Here are the calculated band gap, lattice parameter a and density for 7 crystals of space group P-43m, obtained with SG4 in VASP. Unlike the other columns, the mean atomic mass follows directly from the formula.

| crystal | band gap (eV) | mean atomic mass (u) | a (Å) | density (g/cm³) |
|---|---|---|---|---|
| Hg3PbTe4 | 0.000 | 164.9 | 6.6966 | 7.3 |
| Ga3InSb4 | 0.000 | 101.4 | 6.2084 | 5.6 |
| ZnHg3Te4 | 0.000 | 147.2 | 6.4002 | 7.5 |
| Ga3InAs4 | 0.155 | 78.0 | 5.7593 | 5.4 |
| MgBe7C4 | 0.772 | 11.3 | 4.4788 | 2.5 |
| Mg3HgTe4 | 1.181 | 98.0 | 6.4501 | 4.9 |
| Ga3InP4 | 1.220 | 56.0 | 5.5354 | 4.4 |

Of the crystals in the table, Hg3PbTe4 has the largest lattice parameter a, 6.6966 Å, and MgBe7C4 the smallest lattice parameter a, 4.4788 Å. As a tendency, a higher mean atomic mass goes with a larger lattice parameter a. Compare Ga3InSb4 with Mg3HgTe4: mean atomic mass 101.4 u against 98.0 u, lattice parameter a 6.2084 Å against 6.4501 Å. The mean atomic mass of Ga3InSb4 is higher, and still its lattice parameter a is smaller. Averaged over the 3 crystals that contain tellurium, the lattice parameter a is 6.5156 Å, against 5.4955 Å for the rest.